Calculated volume per atom and formation energy of crystals of three elements

Using PBEsol in GPAW, we obtain the volume per atom and formation energy of 12 crystals of three elements. The table below lists the results.

| crystal | volume per atom (Å³) | formation energy (eV/atom) |
|---|---|---|
| ZnSnTe3 (R3m) | 27.09 | -0.16 |
| Cu3BiP (Pmm2) | 17.61 | 0.13 |
| Ga3Au2Pt (C2) | 17.55 | -0.30 |
| BaPbO3 (cubic perovskite) | 15.68 | -1.76 |
| NiSeS (P2_1/c) | 15.46 | -0.31 |
| ScHfMn4 (F-43m) | 13.53 | -0.24 |
| Al2NiPt (P2_1) | 13.36 | -0.83 |
| V2Si3Ge (C2) | 12.99 | -0.45 |
| TaAsO4 (Pc) | 12.72 | -2.13 |
| Li4NiF7 (F-43m) | 11.85 | -2.41 |
| MgZn2O3 (P3m1) | 11.83 | -1.85 |
| Ti2NbN3 (Immm) | 9.72 | -1.68 |

Crystals with a higher formation energy tend to have a larger volume per atom as well, though the relation is not strict. An exception is V2Si3Ge: its formation energy of -0.45 eV/atom is higher than that of BaPbO3 (-1.76 eV/atom), while its volume per atom of 12.99 Å³ is smaller than that of BaPbO3 (15.68 Å³). Splitting the table, we find a mean formation energy of -1.91 eV/atom for the 3 crystals that contain oxygen and of -0.69 eV/atom for the rest.